Results for crystals that contain zinc: band gap and formation energy

Using GPAW, PBE calculations were carried out for 19 crystals that contain zinc. The table holds their calculated band gap and formation energy.

| crystal | structure | band gap (eV) | formation energy (eV/atom) |
|---|---|---|---|
| MgHf2ZnO6 | Pmc2_1 | 3.547 | −2.80 |
| MgZn5S6 | P3m1 | 2.111 | −0.92 |
| Zn2SeS | Ima2 | 1.419 | −0.76 |
| MgZn2Te3 | P3m1 | 1.281 | −0.59 |
| ZnCdBi4S8 | I-4 | 1.166 | −0.41 |
| ZnAl2P2I2 | P1 | 0.922 | −0.36 |
| Zn4TeS3 | Amm2 | 0.636 | −0.68 |
| ZnCd2TeSe2 | Imm2 | 0.419 | −0.57 |
| Na4Zn4AsP3 | P-43m | 0.299 | −0.27 |
| Zn2Al5 | C2/m | 0.000 | 0.02 |
| Lu2Zn17 | R-3m | 0.000 | −0.19 |
| Ti3Zn4W3 | Amm2 | 0.000 | 0.15 |
| Zn5Pt3 | Pmm2 | 0.000 | −0.37 |
| ZnSnSbP | Pmm2 | 0.000 | −0.08 |
| Zn3Au | Cu3Au type | 0.000 | −0.12 |
| Zn2AuGe2 | Ccc2 | 0.000 | 0.07 |
| CaZn5 | F-43m | 0.000 | −0.11 |
| NaZn3Al | P6/mmm | 0.000 | 0.04 |
| SrHfZn2 | P4/mmm | 0.000 | −0.08 |

The formation energy was highest for Ti3Zn4W3, with 0.15 eV/atom, and lowest for MgHf2ZnO6, with −2.80 eV/atom. The formation energy mostly fell as the band gap rose across the table. ZnCdBi4S8 and Zn4TeS3 went against this tendency. ZnCdBi4S8 had the larger band gap (1.166 eV against 0.636 eV), yet its formation energy (−0.41 eV/atom) was higher than that of Zn4TeS3 (−0.68 eV/atom). For the 3 entries that contain magnesium, the mean formation energy came to −1.44 eV/atom. For the others it came to −0.23 eV/atom.